On the minimum direct gaps of crystals of space group R-3c

For 6 crystals of space group R-3c, the minimum direct gaps were computed with VASP 6.6.1 using r2SCAN. The values are collected in the table below. The structures used here are those obtained from a preceding relaxation with LDA. As for the mean atomic mass, it follows from the formula alone and is not a product of the calculations.

```
crystal,mean atomic mass (u),minimum direct gap (eV)
Sr3Te2O9,47.3,3.040
LiTaO3,47.2,3.946
LiBiO3,52.8,1.167
Sr3Mo2O9,42.8,3.196
Sr3W2O9,55.3,3.771
LiNbO3,29.6,3.021
```

The mean atomic mass gives little indication of the minimum direct gap here. Of the crystals listed, LiTaO3 has the largest minimum direct gap, at 3.946 eV, and LiBiO3 the smallest, at 1.167 eV.